For 15 crystals that contain germanium, minimum direct gap, mean nearest-neighbour distance and formation energy were calculated with PBE, using VASP. The results are collected below. Mean atomic mass follows from the formula alone and is not a result of the calculations.

```
crystal    structure  mean atomic mass (u)  minimum direct gap (eV)  mean nearest-neighbour distance (Å)  formation energy (eV/atom)
SrSiGe2S5         Cm                    47                     1.16                                 2.39                       −0.61
TiGe3O8         C2/m                    33                     1.89                                 1.91                       −1.95
ZrGe2N4          R3m                    42                     0.76                                 1.99                       −0.31
Ge2SnN4       P2_1/m                    46                     0.89                                 1.88                        0.12
SiGe4SnN8       C2/m                    39                     1.21                                 1.94                        0.00
Ga2Ge2O7        C2/c                    36                     2.49                                 1.78                       −1.71
GePb3S4       P4/mmm                   103                     0.29                                 2.85                       −0.41
GeSnSb4S8         Cm                    67                     0.56                                 2.52                       −0.20
ZrTiGe2O8      P-42m                    34                     1.47                                 1.88                       −2.24
Ge4SN4O           Cm                    39                     2.35                                 1.86                       −0.30
TiZn2GeO6         R3                    35                     2.72                                 1.92                       −1.95
ZnCdGeO4        Pmma                    45                     0.66                                 1.98                       −1.35
NaAgGeO3        Pmm2                    42                     0.65                                 1.93                       −1.22
HfGeO4         F-43m                    53                     4.40                                 1.80                       −2.45
TiGe3O8         Pmmm                    33                     1.16                                 1.91                       −1.97
```

At 2.85 Å, the mean nearest-neighbour distance of GePb3S4 is the largest in the table. At 1.78 Å, that of Ga2Ge2O7 is the smallest. Most crystals with a larger minimum direct gap have a smaller mean nearest-neighbour distance, with some exceptions. Compare SrSiGe2S5 and NaAgGeO3. With 1.16 eV, the minimum direct gap of SrSiGe2S5 is larger than the 0.65 eV of NaAgGeO3, yet its mean nearest-neighbour distance, 2.39 Å, is larger than 1.93 Å.